**Tabulated band gap, density and mean nearest-neighbour distance for crystals of space group R-3 that contain oxygen**

Collected below are the band gap, density and mean nearest-neighbour distance of 14 crystals of space group R-3 that contain oxygen, obtained from PBE calculations carried out with VASP. Calculated with PBE, volumes are usually slightly above the measured values and densities slightly below them. Some of the crystals considered here exist only on paper. The calculations say nothing about whether each can be made.

```
crystal,band gap (eV),density (g/cm³),mean nearest-neighbour distance (Å)
TaCd2BiO6,2.00,8.308,2.09
FeNiGe2O6,0.00,5.243,1.93
La2HgSnO6,1.51,7.418,2.18
FeNiO3,0.00,5.900,1.89
CaLi2Si2O6,3.17,2.324,1.72
La2SnPbO6,2.59,7.012,2.21
In6WO12,1.78,7.255,2.04
MnCoC2O6,0.32,3.880,1.47
Sr2Hf7O16,4.44,8.807,2.12
Li8NbO6,0.00,3.061,1.94
Na2HfWO6,2.38,6.793,2.05
ZrZnB2O6,4.04,4.438,1.54
La2VMnO6,0.00,6.415,2.07
Y6WO12,3.08,5.781,2.11
```

Crystals with a larger mean nearest-neighbour distance tend to have a higher density as well. A comparison of Y6WO12 with In6WO12 runs the other way. With 2.11 Å against 2.04 Å, the mean nearest-neighbour distance of Y6WO12 is larger, while its density, 5.781 g/cm³ against 7.255 g/cm³, is lower. A close match in mean nearest-neighbour distance does not guarantee a similar density. For Sr2Hf7O16 and Y6WO12, the mean nearest-neighbour distance is 2.12 Å and 2.11 Å, whereas the density is 8.807 g/cm³ and 5.781 g/cm³.